# Calculated distance to the site's neighbours and change in volume per atom of point defects in crystals that contain cadmium

The table lists the distance to the site's neighbours and change in volume per atom of 7 point defects in crystals that contain cadmium, calculated with PET-OMAD-S in UPET.

```
crystal	crystal structure	defect	mean distance to neighbours (Å)	change in volume (%)
ZnCdSe2	R3m	Cu-doped, cell of 28 atoms	2.4141	-0.998
CdCu2SnSe4	I-42m	Ge-doped, cell of 32 atoms	2.4346	-1.486
Zn2CdS3	P3m1	Ga-doped, cell of 36 atoms	2.2946	-0.844
CdS	wurtzite	Br-doped, cell of 36 atoms	2.8267	1.647
Cd2Rh	P4/mmm	12.5% Pd, −0.8% biaxial strain in the (001) plane	2.7782	0.002
CdPbTe2	R-3m	Bi-doped, cell of 28 atoms	3.1456	0.014
CdTe	wurtzite	12.5% Al	2.6662	-0.951
```

Most crystals with a larger change in volume per atom also show a larger distance to the site's neighbours. The tendency does not hold for Ga-doped Zn2CdS3 and Ge-doped CdCu2SnSe4. Although Ga-doped Zn2CdS3 has the larger change in volume per atom, −0.844 % against −1.486 %, its distance to the site's neighbours of 2.2946 Å is smaller than the 2.4346 Å of Ge-doped CdCu2SnSe4. The extremes of distance to the site's neighbours are 3.1456 Å for Bi-doped CdPbTe2 and 2.2946 Å for Ga-doped Zn2CdS3.